Below are 6 crystals of space group Cmmm that contain nitrogen with their minimum direct gap, density and lattice parameter b. All values were calculated with HSE06 using VASP 6.6.1.

```
crystal    minimum direct gap (eV)  density (g/cm³)  b (Å)
AlGaIn2N4                     1.85              7.2   9.11
Sc3InN4                       1.85              5.4   9.10
YAlIn2N4                      1.53              7.0   9.03
Sc3GaN4                       1.57              5.0   8.97
ScAlIn2N4                     2.22              6.6   8.93
Sc3AlN4                       1.31              4.3   8.83
```

Lattice parameter b ranges from 8.83 Å for Sc3AlN4 to 9.11 Å for AlGaIn2N4. As a rule, a higher density goes with a larger lattice parameter b, though not in every case. Compare YAlIn2N4 with Sc3InN4: density 7.0 g/cm³ against 5.4 g/cm³, lattice parameter b 9.03 Å against 9.10 Å. The density of YAlIn2N4 is higher, yet its lattice parameter b is smaller. Down the group, lattice parameter b rises at each step: Sc3AlN4 8.83 Å, Sc3GaN4 8.97 Å, Sc3InN4 9.10 Å.